## Energy above the bulk, minimum direct gap and mean nearest-neighbour distance for a set of single layers

Listed below are 7 single layers with their energy above the bulk, minimum direct gap and mean nearest-neighbour distance. The values were calculated in CP2K at the PBE+D3 level.

| crystal | energy above the bulk (J/m²) | minimum direct gap (eV) | mean nearest-neighbour distance (Å) |
|---|---|---|---|
| InSe | 0.295 | 1.6 | 2.677 |
| ZnSnBr6 | 0.207 | 1.8 | 2.650 |
| GaInSeS | 0.289 | 1.3 | 2.523 |
| Mg2ZnCl6 | 0.219 | 4.7 | 2.513 |
| MgZnCl4 | 0.204 | 4.6 | 2.494 |
| BaSnF4 | 0.206 | 4.5 | 2.371 |
| Cd2SbPS6 | 0.298 | 1.5 | 2.320 |

In most cases, a larger minimum direct gap went with a lower energy above the bulk. One counterexample was Mg2ZnCl6, whose minimum direct gap of 4.7 eV was larger than that of BaSnF4, at 4.5 eV. Its energy above the bulk, 0.219 J/m², was nevertheless higher than the 0.206 J/m² found for BaSnF4.